# Calculated work function and density of states near the Fermi level for films that contain titanium

Here are calculated values for 8 films that contain titanium, covering work function and density of states near the Fermi level, obtained with PBE using VASP. Before these calculations, all structures had been relaxed with LDA.

| crystal | crystal structure | film | work function (eV) | DOS within 0.2 eV of the Fermi level (states/eV per atom) |
|---|---|---|---|---|
| TiSi(001) | Pnma | 7.4 Å | 4.07 | 1.013 |
| TiWC2(11-20) | R-3m | 9.1 Å | 4.19 | 0.369 |
| TiIrO4(100) | – | 10 Å, O at the surface | 5.79 | 0.612 |
| TiTaAl4(010) | Amm2 | 7.7 Å | 4.35 | 0.489 |
| Ti2Ag(110) | I4/mmm | 12.1 Å | 3.86 | 1.331 |
| TiSi2(001) | Cmcm | 8.8 Å | 4.49 | 0.341 |
| TiNi(001) | Cmcm | 13.8 Å | 3.91 | 0.798 |
| Ti2Ta5W7(100) | – | 11 Å, Ti at the surface | 3.78 | 1.073 |

There is a general tendency for the density of states near the Fermi level to be lower where the work function is larger, with some exceptions. This does not hold for TiIrO4(100) and TiWC2(11-20): the work function of TiIrO4(100) is larger (5.79 eV compared with 4.19 eV), but its density of states near the Fermi level is higher, 0.612 states/eV per atom against 0.369 states/eV per atom. Ti2Ag(110) and TiNi(001) have nearly the same work function (3.86 eV and 3.91 eV), yet their density of states near the Fermi level differs clearly, at 1.331 states/eV per atom and 0.798 states/eV per atom. TiIrO4(100) has the largest work function in the table at 5.79 eV, while Ti2Ta5W7(100) has the smallest at 3.78 eV.